The band gaps shown for the following 11 crystals that contain oxygen were obtained by calculation, with DD-RSH-CAM as the method and the unnamed code as the code. Structural relaxation was done beforehand, with r2SCAN. Unlike the other columns, the mean atomic mass is taken from the formula, not calculated.

| crystal | structure | band gap (eV) | mean atomic mass (u) |
|---|---|---|---|
| MgGeO3 | Cmcm | 6.48 | 28.99 |
| TeSO6 | R-3 | 4.07 | 31.96 |
| GaIn3O6 | R3 | 4.15 | 51.02 |
| SiO2 | P3_221 | 10.93 | 20.03 |
| WTeO6 | R-3 | 4.27 | 50.93 |
| HfCdO3 | R-3 | 5.84 | 67.78 |
| SrHfO3 | R-3 | 7.76 | 62.82 |
| Ge3SnO8 | Immm | 4.85 | 38.72 |
| KTaO3 | cubic perovskite | 4.61 | 53.61 |
| CaO | rock salt | 7.17 | 28.04 |
| TeSeO6 | R-3 | 3.54 | 37.82 |

- The largest band gap in the table belongs to SiO2, at 10.93 eV, and the smallest to TeSeO6, at 3.54 eV.
- Across these entries, the mean atomic mass and the band gap vary without an evident pattern between them.
- The 3 crystals that contain tellurium have a mean band gap of 3.96 eV, while the others have a mean of 6.47 eV.